Crystals of space group R32 that contain molybdenum: formation energy, transverse speed of sound and lattice parameter a

The table lists the formation energy, transverse speed of sound and lattice parameter a of 12 crystals of space group R32 that contain molybdenum, all calculated with PET-OMat-S in UPET 0.3.1.

| crystal | formation energy (eV/atom) | transverse speed of sound (km/s) | a (Å) |
|---|---|---|---|
| Al5Mo | -0.23 | 4.78 | 4.938 |
| AlMo2N3 | -0.51 | 3.87 | 5.018 |
| Co5Mo3 | 0.13 | 2.53 | 6.521 |
| Cr3Mo3Ge2 | -0.07 | 3.43 | 6.768 |
| Cr3Ga2Mo3 | -0.02 | 3.34 | 6.782 |
| Ru5Mo3 | 0.13 | 2.17 | 6.882 |
| Cr3Mo3Sn2 | 0.21 | 2.68 | 7.082 |
| Ti3Al2Mo3 | -0.27 | 3.11 | 7.116 |
| W5Mo3 | 0.10 | 2.75 | 7.170 |
| Cr3Mo3Pb2 | 0.56 | 1.91 | 7.298 |
| Ta5Mo3 | -0.02 | 2.35 | 7.376 |
| Nb5Mo3 | 0.08 | 2.36 | 7.427 |

The table shows a tendency for the formation energy to drop as the transverse speed of sound rises. Compare Cr3Mo3Sn2 and Ta5Mo3: the transverse speed of sound is 2.68 km/s for Cr3Mo3Sn2 and 2.35 km/s for Ta5Mo3, while the formation energy is 0.21 eV/atom and -0.02 eV/atom. Against the tendency, the formation energy of Cr3Mo3Sn2 is higher. Of all entries, Cr3Mo3Pb2 has the highest formation energy, 0.56 eV/atom, and AlMo2N3 the lowest, -0.51 eV/atom.